The following table reports the density and effective hole mass of 10 crystals that contain bromine. All values were computed at the r2SCAN level with VASP.

```
crystal       structure  density (g/cm³)  hole mass (mₑ)
AuBr           I4_1/amd            7.818           0.568
AgBr               Cmcm            6.716           0.779
CsAuBr3          I4/mmm            5.414           0.193
KAgBr2            P-3m1            4.342           1.165
Cs2TeBr6          Fm-3m            4.285           1.719
CsGeIBr2           Amm2            4.193           0.127
CsSnIBr2         P4/mmm            4.179           0.056
Cs2CdPbBrCl5       Pmmm            4.165           0.281
RbBr          rock salt            3.306           1.528
CaBrCl             P2/m            2.777           2.253
```

No clear relation between the density and the effective hole mass is apparent in these data. The density is highest for AuBr (7.818 g/cm³) and lowest for CaBrCl (2.777 g/cm³).